Crystals of space group Pmm2: maximum zone-centre phonon frequency without LO shift, minimum optical phonon frequency and mean nearest-neighbour distance

The table lists the maximum zone-centre phonon frequency without LO shift, minimum optical phonon frequency and mean nearest-neighbour distance of 18 crystals of space group Pmm2, calculated with MACE-MPA-0+D3(BJ) in MACE. Mean atomic mass is set by the formula alone and is not a calculated quantity.

```
crystal,"max. phonon at Γ, no LO shift (cm⁻¹)",mean atomic mass (u),min. optical phonon at Γ (cm⁻¹),mean nearest-neighbour distance (Å)
AlB3PN3,1113.48,16.55,-233,1.537
GaB3PN3,1100.25,21.89,44,1.543
InB3PN3,1268.39,27.53,-141,1.577
Mg2ZrTiO6,836.27,28.37,37,1.934
Mg2ZrGeO6,738.09,30.85,-90,1.908
Ca2ScNbO6,786.17,31.40,55,2.027
Ti2BrN2Cl,587.92,39.85,82,2.173
ZrHfTi2O8,636.97,41.12,-133,1.996
BaSrTi2O6,769.50,41.67,-56,2.084
Sr2HfTiO6,798.95,49.76,-145,2.098
BaTi2PbO6,764.63,53.63,-54,2.052
SrZr2PbO6,741.81,57.33,51,2.165
LiZr2BiS6,393.08,59.07,-33,2.460
KLaHf2O6,782.23,63.10,40,2.186
BaSn2PbO6,655.11,67.79,43,2.192
GaInAsP,321.62,72.61,68,2.458
BaHf2PbO6,730.22,79.75,28,2.196
AlInSbAs,316.10,84.62,54,2.572
```

In this set, the mean nearest-neighbour distance is largest for AlInSbAs (2.572 Å) and smallest for AlB3PN3 (1.537 Å). Looking across the table, mean atomic mass and mean nearest-neighbour distance mostly move together, a higher mean atomic mass usually meaning a larger mean nearest-neighbour distance. Compare BaTi2PbO6 and Ti2BrN2Cl: BaTi2PbO6 has the higher mean atomic mass, 53.63 u against 39.85 u, yet its mean nearest-neighbour distance of 2.052 Å is smaller than the 2.173 Å found for Ti2BrN2Cl. In the phonon frequencies listed here, a negative value marks an imaginary mode. Such a mode means the structure is not stable as given.